The table lists the distance to the site's neighbours, substitution energy and change in volume per atom of 17 lutetium-doped crystals, as calculated with PET-OMat-S in UPET 0.3.1.

```
crystal     crystal structure                      defect  mean distance to neighbours (Å)  substitution energy (eV)  change in volume (%)
SrCaF4                 P4/mmm  Lu-doped, cell of 24 atoms                             2.28                      1.74                   0.3
Zr3GeO8                 I-42m  Lu-doped, cell of 24 atoms                             2.17                      1.73                   1.4
LaY3Se4                 Pm-3m  Lu-doped, cell of 32 atoms                             2.80                      0.33                  -1.7
Ce2YO3                  P-3m1  Lu-doped, cell of 24 atoms                             2.28                     -0.10                  -0.5
YAuGe                  P6_3mc  Lu-doped, cell of 24 atoms                             3.23                      0.22                  -0.6
YNbO4                    P2/c  Lu-doped, cell of 24 atoms                             2.34                     -0.04                  -1.2
BaSrPt2As2              P-3m1  Lu-doped, cell of 24 atoms                             3.33                      0.33                  -3.6
LaSi2                I4_1/amd  Lu-doped, cell of 30 atoms                             3.17                      0.85                  -1.5
ZrPtGe           half-Heusler  Lu-doped, cell of 24 atoms                             2.76                     -0.06                   0.9
YTaO4                    P2/c  Lu-doped, cell of 24 atoms                             2.37                     -0.06                  -0.8
IrO2                 P4_2/mnm  Lu-doped, cell of 24 atoms                             2.13                     -6.59                   3.2
ScSbO4                    I-4  Lu-doped, cell of 48 atoms                             2.06                     -0.37                   1.0
NaScO2               I4_1/amd  Lu-doped, cell of 32 atoms                             2.25                     -0.37                   1.4
Y3Ge5                   P-62c  Lu-doped, cell of 32 atoms                             3.11                      0.33                  -0.4
GdCo5                  P6/mmm  Lu-doped, cell of 36 atoms                             3.02                     -0.35                  -0.6
LaYAl2O6                  R32  Lu-doped, cell of 40 atoms                             2.24                      0.14                  -0.3
SnS2                 I4_1/amd  Lu-doped, cell of 24 atoms                             2.70                     -2.98                   1.9
```

Of the listed crystals, Lu-doped BaSrPt2As2 has the largest distance to the site's neighbours, at 3.33 Å, and Lu-doped ScSbO4 the smallest, at 2.06 Å. In general, the change in volume per atom is smaller where the distance to the site's neighbours is larger.

An exception is seen for Lu-doped SnS2 and Lu-doped LaYAl2O6: Lu-doped SnS2 has the larger distance to the site's neighbours of the two (2.70 Å against 2.24 Å), yet its change in volume per atom is larger (1.9 % against -0.3 %). A further exception is given by Lu-doped Y3Ge5 and Lu-doped YNbO4: the distance to the site's neighbours of Lu-doped Y3Ge5 is larger (3.11 Å against 2.34 Å), yet its change in volume per atom is larger (-0.4 % against -1.2 %). The 8 crystals that contain oxygen have a mean distance to the site's neighbours of 2.23 Å, against 2.93 Å for the remaining crystals. Neutral defects are assumed throughout, with energies for atoms exchanged with the pure elements.